This table covers 7 point defects in crystals that contain iron. Their maximum shift of a host atom, maximum atomic spin moment, outward shift of the neighbours and defect formation energy were calculated with PBEsol using VASP 6.6.1.

```
crystal  crystal structure                                                defect  max. shift of a host atom (Å)  max. spin moment of an atom (μB)  mean outward shift of neighbours (Å)  defect formation energy (eV)
AlFe2Mo             I4/mmm                   Al-on-Mo antisite, cell of 32 atoms                            0.0                             0.759                                  0.02                         -1.13
FeCo             CsCl type                   Co-on-Fe antisite, cell of 32 atoms                            0.0                             2.711                                  0.02                          0.25
FeCo2Ge            Heusler                          Fe vacancy, cell of 31 atoms                            0.1                             2.828                                  0.03                          0.24
Fe3Ni                Fm-3m  Fe vacancy (next to 4 Fe and 4 Ni), cell of 31 atoms                            0.1                             2.668                                 -0.05                          1.61
TaFe2          cubic Laves                          Fe vacancy, cell of 23 atoms                            0.1                             1.363                                 -0.08                          2.48
CaTaFe4              F-43m                   Fe-on-Ta antisite, cell of 24 atoms                            0.1                             2.790                                  0.00                          0.98
GeFe2O4             spinel                           O vacancy, cell of 27 atoms                            0.3                             3.644                                 -0.26                          2.88
```

The outward shift of the neighbours and the defect formation energy mostly move in opposite directions in this table. The Fe vacancy in FeCo2Ge runs against this tendency: its outward shift of the neighbours of 0.03 Å is larger than that of the Al-on-Mo antisite in AlFe2Mo (0.02 Å), yet its defect formation energy, 0.24 eV, is higher than the -1.13 eV of the Al-on-Mo antisite in AlFe2Mo. Of the crystals listed, the Fe vacancy in FeCo2Ge has the largest outward shift of the neighbours, 0.03 Å, and the O vacancy in GeFe2O4 the smallest, -0.26 Å. The defects are neutral, and their energies are for atoms exchanged with the pure elements.